For 7 crystals that contain silicon, we calculated minimum direct gap and effective electron mass with LDA+U as implemented in SIESTA, and the results are collected below. The geometries come from an earlier relaxation with PBE.

| crystal | minimum direct gap (eV) | electron mass (mₑ) |
|---|---|---|
| SnSiO4 (F-43m) | 2.5 | 0.5 |
| TiSiO4 (F-43m) | 4.4 | 4.9 |
| ZrHfSi2N4O2 (P1) | 2.7 | 1.2 |
| HfSi2PbN4O2 (P1) | 1.4 | 0.9 |
| HfSi2GeO8 (P2/m) | 1.6 | 0.6 |
| Si2CO6 (C2) | 6.0 | 0.6 |
| HfTiSi2N4O2 (P1) | 2.5 | 1.5 |

The effective electron mass runs from 0.5 mₑ for SnSiO4 up to 4.9 mₑ for TiSiO4. Sorting the table by minimum direct gap does not bring the effective electron mass into any clear order.